## Point defects in crystals that contain germanium: maximum gap near the Fermi level and change in volume per atom

Calculated values of maximum gap near the Fermi level and change in volume per atom for 14 point defects in crystals that contain germanium follow. Method: PBE, program: VASP 6.6.1.

```
crystal,crystal structure,defect,max. gap near the Fermi level (eV),change in volume (%)
Sc2GeTe4,I-4m2,10% Pb,0.429,2.344
Hf2SiGeO8,I-4,12.5% N,2.725,1.695
HfGeO4,I4_1/a,"V-doped, cell of 24 atoms",1.115,-2.695
MgZnGeO4,C2/m,6.25% N,1.636,0.336
HfGeSn2O8,Cmm2,"Ga-doped, cell of 24 atoms",1.862,-1.656
Mg4SiGeO8,P3m1,"Li-doped, cell of 28 atoms",3.796,2.259
Si6GeC5,P31m,"N-doped, cell of 36 atoms",1.585,-0.421
Ga4GeO8,C2/m,"Si-doped, cell of 26 atoms",1.863,-0.562
Si13Ge3,Pm,3.85% Ga,0.377,0.557
SiGeO4,C2,12.5% N,1.894,0.247
Ge3N4,Fd-3m,"Sb-doped, cell of 28 atoms",1.018,4.113
SiGe,Pmm2,"As-doped, cell of 32 atoms",0.388,0.080
GeTe,R3m,6.25% Sb,0.323,0.818
Si2GeN4,Cc,6.25% C,1.687,1.129
```

The maximum gap near the Fermi level ranges from 0.323 eV for GeTe with 6.25% Sb to 3.796 eV for Li-doped Mg4SiGeO8. In this set, maximum gap near the Fermi level shows no clear dependence on change in volume per atom. 7 entries contain oxygen. Their maximum gap near the Fermi level averages 2.127 eV, compared with 0.830 eV for the others.